## Calculated band gap and mean nearest-neighbour distance of crystals of space group P6_3mc

The following values of band gap and mean nearest-neighbour distance for 12 crystals of space group P6_3mc are calculated, not measured. The calculations used PBE as implemented in Quantum ESPRESSO.

| crystal | band gap (eV) | mean nearest-neighbour distance (Å) |
|---|---|---|
| ZrC | 0.592 | 2.1934 |
| CdHOF | 2.154 | 1.6549 |
| HfNbAlC | 0.000 | 2.3861 |
| CaHClO | 5.282 | 1.7617 |
| TaC | 0.000 | 2.0871 |
| MoN | 0.000 | 2.1463 |
| CdHBrO | 1.586 | 1.7949 |
| AlBiO4 | 0.591 | 1.7871 |
| YAuSn | 0.000 | 2.8825 |
| TaCuS2 | 0.000 | 2.3102 |
| WSiC2 | 0.000 | 1.9423 |
| WC | 0.000 | 2.0058 |

As a rule, though not always, a larger band gap comes with a smaller mean nearest-neighbour distance. ZrC does not follow this pattern: its band gap is larger than that of WSiC2 (0.592 eV against 0.000 eV), yet its mean nearest-neighbour distance is larger (2.1934 Å against 1.9423 Å). The largest mean nearest-neighbour distance here belongs to YAuSn (2.8825 Å), and the smallest to CdHOF (1.6549 Å).